# Computed values of band gaps for crystals of space group Cmc2_1

The following table contains band gaps for 9 crystals of space group Cmc2_1. The values were calculated with GPAW at the LDA level. The geometries used here had been relaxed with PBEsol. No calculation is required for the mean atomic mass, which is determined by the formula.

```
crystal     mean atomic mass (u)  band gap (eV)
ZnGeO2                     42.50            1.3
MnS                        43.50            0.9
AlIn2N3                    49.77            1.0
Ba2InSbS5                  74.62            1.0
Ag5SbS4                    78.94            0.6
Ag5BiS4                    87.66            0.4
Ba2InSbSe5                100.68            0.6
BaCa2Bi2                  127.09            0.0
Ba2InSbTe5                127.69            0.5
```

- Where the band gap is larger, the mean atomic mass is, as a rule, lower.
- An exception is formed by Ba2InSbS5 and MnS: the band gap of Ba2InSbS5 (1.0 eV) is larger than that of MnS (0.9 eV), yet its mean atomic mass (74.62 u) is higher than that of MnS (43.50 u).
- When one element is replaced by its heavier group homologues, as in Ba2InSbS5 1.0 eV, Ba2InSbSe5 0.6 eV, Ba2InSbTe5 0.5 eV, the band gap is found to decrease at each step.